Calculations with PW91 in GPAW supply the Fermi velocity, maximum atomic spin moment and density of states near the Fermi level of 7 crystals that contain cobalt, and the table collects the results. It should be kept in mind that the geometries come from a prior relaxation with PBE.

```json
[
  {"crystal": "Co2PCl", "structure": "P-4m2", "mean Fermi velocity (×10⁵ m/s)": 1.6, "max. spin moment of an atom (μB)": 0.688, "DOS within 0.2 eV of the Fermi level (states/eV per atom)": 1.186},
  {"crystal": "AlCoNiIr", "structure": "F-43m", "mean Fermi velocity (×10⁵ m/s)": 2.5, "max. spin moment of an atom (μB)": 1.301, "DOS within 0.2 eV of the Fermi level (states/eV per atom)": 0.768},
  {"crystal": "CoPdGe", "structure": "P3m1", "mean Fermi velocity (×10⁵ m/s)": 2.8, "max. spin moment of an atom (μB)": 1.044, "DOS within 0.2 eV of the Fermi level (states/eV per atom)": 0.879},
  {"crystal": "CoNiPd", "structure": "P3m1", "mean Fermi velocity (×10⁵ m/s)": 2.9, "max. spin moment of an atom (μB)": 1.869, "DOS within 0.2 eV of the Fermi level (states/eV per atom)": 1.253},
  {"crystal": "CoCuPd", "structure": "P3m1", "mean Fermi velocity (×10⁵ m/s)": 3.1, "max. spin moment of an atom (μB)": 1.809, "DOS within 0.2 eV of the Fermi level (states/eV per atom)": 1.048},
  {"crystal": "CoPdPt", "structure": "P3m1", "mean Fermi velocity (×10⁵ m/s)": 3.7, "max. spin moment of an atom (μB)": 2.010, "DOS within 0.2 eV of the Fermi level (states/eV per atom)": 1.116},
  {"crystal": "MnCo2Ge", "structure": "Heusler", "mean Fermi velocity (×10⁵ m/s)": 5.0, "max. spin moment of an atom (μB)": 2.964, "DOS within 0.2 eV of the Fermi level (states/eV per atom)": 0.332}
]
```

The two ends of the table in maximum atomic spin moment are MnCo2Ge, with 2.964 μB, and Co2PCl, with 0.688 μB, the former having the largest maximum atomic spin moment and the latter the smallest maximum atomic spin moment. The table suggests that the maximum atomic spin moment follows the Fermi velocity in the same direction, so that a higher Fermi velocity generally goes along with a larger maximum atomic spin moment. CoPdGe and AlCoNiIr run against this tendency. CoPdGe has the higher Fermi velocity (2.8 ×10⁵ m/s against 2.5 ×10⁵ m/s), while its maximum atomic spin moment of 1.044 μB is smaller than the 1.301 μB of AlCoNiIr.